Sheets that contain sulfur: calculated density of states near the Fermi level and work function

The table lists the density of states near the Fermi level and work function of 6 sheets that contain sulfur, calculated with rSCAN in GPAW 26.7.0. All crystal structures had previously been relaxed using PBE+D3(BJ).

```
crystal	form	DOS within 0.2 eV of the Fermi level (states/eV per atom)	work function (eV)
TaS2	turned 180°, S over a hollow	0.7	6.139
NbMoS4	2 layers	0.5	6.259
VS2	turned 180°, S over a hollow	0.2	6.022
Ta2PdS6	single layer	0.1	5.647
NbWS4	single layer	0.4	6.103
Nb2CS2	3 layers	0.3	5.859
```

Crystals with a higher density of states near the Fermi level tend to have a larger work function. The tendency does not hold for TaS2 and NbMoS4. Although TaS2 has a higher density of states near the Fermi level, 0.7 states/eV per atom against 0.5 states/eV per atom, its work function of 6.139 eV is smaller than the 6.259 eV of NbMoS4. TaS2 has the highest density of states near the Fermi level in the set, 0.7 states/eV per atom, while Ta2PdS6 has the lowest density of states near the Fermi level, 0.1 states/eV per atom.